Calculated distance to the site's neighbours and density of states near the Fermi level of point defects in crystals that contain silicon

Listed below are 16 point defects in crystals that contain silicon together with their distance to the site's neighbours and density of states near the Fermi level. Each value is the result of a PBE calculation performed in the unnamed code.

```json
[
  {"crystal": "K2SiPbTe4", "crystal structure": "C2/m", "defect": "25% Al", "mean distance to neighbours (Å)": 2.8695, "DOS within 0.4 eV of the Fermi level (states/eV per atom)": 0.5},
  {"crystal": "HfTiSi4", "crystal structure": "C2/m", "defect": "Y-doped, cell of 36 atoms", "mean distance to neighbours (Å)": 2.8175, "DOS within 0.4 eV of the Fermi level (states/eV per atom)": 0.3},
  {"crystal": "Ti3TaSi4", "crystal structure": "Pmmm", "defect": "W-doped, cell of 32 atoms", "mean distance to neighbours (Å)": 2.7691, "DOS within 0.4 eV of the Fermi level (states/eV per atom)": 0.6},
  {"crystal": "LaNi2SiSn", "crystal structure": "I4mm", "defect": "In-doped, cell of 25 atoms", "mean distance to neighbours (Å)": 2.7486, "DOS within 0.4 eV of the Fermi level (states/eV per atom)": 0.7},
  {"crystal": "MoSiGe", "crystal structure": "Pmn2_1", "defect": "12.5% Al", "mean distance to neighbours (Å)": 2.7466, "DOS within 0.4 eV of the Fermi level (states/eV per atom)": 0.2},
  {"crystal": "TiPt3Si4", "crystal structure": "Pm", "defect": "Zn-doped, cell of 32 atoms", "mean distance to neighbours (Å)": 2.6879, "DOS within 0.4 eV of the Fermi level (states/eV per atom)": 0.5},
  {"crystal": "Ni7PdSi4Ge4", "crystal structure": "Pm", "defect": "25% In", "mean distance to neighbours (Å)": 2.6689, "DOS within 0.4 eV of the Fermi level (states/eV per atom)": 0.3},
  {"crystal": "TaW3Si7Ge", "crystal structure": "Cm", "defect": "11.1% Ti", "mean distance to neighbours (Å)": 2.6437, "DOS within 0.4 eV of the Fermi level (states/eV per atom)": 0.2},
  {"crystal": "WMoSi3Ge", "crystal structure": "Amm2", "defect": "Cu-doped, cell of 36 atoms", "mean distance to neighbours (Å)": 2.6235, "DOS within 0.4 eV of the Fermi level (states/eV per atom)": 0.3},
  {"crystal": "Ni3PtSi4", "crystal structure": "Pm", "defect": "8.33% Pd", "mean distance to neighbours (Å)": 2.6128, "DOS within 0.4 eV of the Fermi level (states/eV per atom)": 0.3},
  {"crystal": "Si3Ge4Sn2C", "crystal structure": "Imm2", "defect": "In-doped, cell of 30 atoms", "mean distance to neighbours (Å)": 2.5848, "DOS within 0.4 eV of the Fermi level (states/eV per atom)": 0.2},
  {"crystal": "Si5Ge3SnC3", "crystal structure": "Cm", "defect": "16.7% P", "mean distance to neighbours (Å)": 2.4106, "DOS within 0.4 eV of the Fermi level (states/eV per atom)": 0.2},
  {"crystal": "Ti3Ta3Si2C4", "crystal structure": "P3m1", "defect": "Hf-doped, cell of 48 atoms", "mean distance to neighbours (Å)": 2.2727, "DOS within 0.4 eV of the Fermi level (states/eV per atom)": 0.4},
  {"crystal": "Si2GeC", "crystal structure": "P3m1", "defect": "N-doped, cell of 48 atoms", "mean distance to neighbours (Å)": 2.0891, "DOS within 0.4 eV of the Fermi level (states/eV per atom)": 0.2},
  {"crystal": "Si8GeC7", "crystal structure": "Pm", "defect": "Ga-doped, cell of 32 atoms", "mean distance to neighbours (Å)": 2.0701, "DOS within 0.4 eV of the Fermi level (states/eV per atom)": 0.0},
  {"crystal": "Si6GeC5", "crystal structure": "Cm", "defect": "As-doped, cell of 36 atoms", "mean distance to neighbours (Å)": 1.9804, "DOS within 0.4 eV of the Fermi level (states/eV per atom)": 0.2}
]
```

There is a general tendency for the distance to the site's neighbours to be larger in crystals with a higher density of states near the Fermi level. The tendency does not hold for Hf-doped Ti3Ta3Si2C4 and MoSiGe with 12.5% Al: with 0.4 states/eV per atom the density of states near the Fermi level of Hf-doped Ti3Ta3Si2C4 is higher than the 0.2 states/eV per atom of MoSiGe with 12.5% Al, while the distance to the site's neighbours of Hf-doped Ti3Ta3Si2C4, 2.2727 Å, is smaller than that of MoSiGe with 12.5% Al, 2.7466 Å. The tendency likewise fails for Zn-doped TiPt3Si4 relative to Y-doped HfTiSi4. With values of 0.5 states/eV per atom and 0.3 states/eV per atom, the density of states near the Fermi level of Zn-doped TiPt3Si4 is higher, whereas its distance to the site's neighbours (2.6879 Å) is smaller than that of Y-doped HfTiSi4 (2.8175 Å).